# Computed band gaps for a set of crystals that contain lithium

Listed below are 17 crystals that contain lithium together with their band gaps, as calculated with LDA in Quantum ESPRESSO 7.5. These calculations start from structures previously relaxed with r2SCAN. Unlike the other columns, the mean atomic mass is not calculated but read off from the formula. It should be kept in mind that some of these crystals exist only on paper. The calculations do not show whether each of them can actually be made.

```
crystal              mean atomic mass (u)  band gap (eV)
LiO (P6_3/mmc)                         11            2.1
LiCO2 (P2_1/c)                         13            3.2
Li6AsPO8 (P23)                         17            4.6
CaLiP (P-62m)                          26            1.3
LiLaV2O7 (I-4m2)                       33            0.2
LiSbO3 (R-3)                           35            3.0
Li2MgSnS4 (Pc)                         36            2.4
NaLiTaNbO6 (R3)                        40            3.3
NaLiY2S4 (C2/m)                        42            2.0
Li2InCu (F-43m)                        48            0.0
NaLi2TaSe3S (Cm)                       61            2.6
Cs2K3LiTeO2 (P-4m2)                    61            0.5
Li2CdSn (P-6m2)                        61            0.0
LiInSe2 (P-4m2)                        70            1.0
Li2AuSb (F-43m)                        83            0.0
Li2CdPb (P-6m2)                        83            0.0
LiAuSb (P4/nmm)                       109            0.0
```

There is a general tendency for the mean atomic mass to be lower where the band gap is larger. Compare NaLi2TaSe3S with LiLaV2O7. Although NaLi2TaSe3S has the larger band gap (2.6 eV versus 0.2 eV), its mean atomic mass of 61 u is higher than that of LiLaV2O7, which is 33 u. For the 7 crystals that contain oxygen, the band gap averages 2.4 eV. The other crystals in the table average 0.9 eV.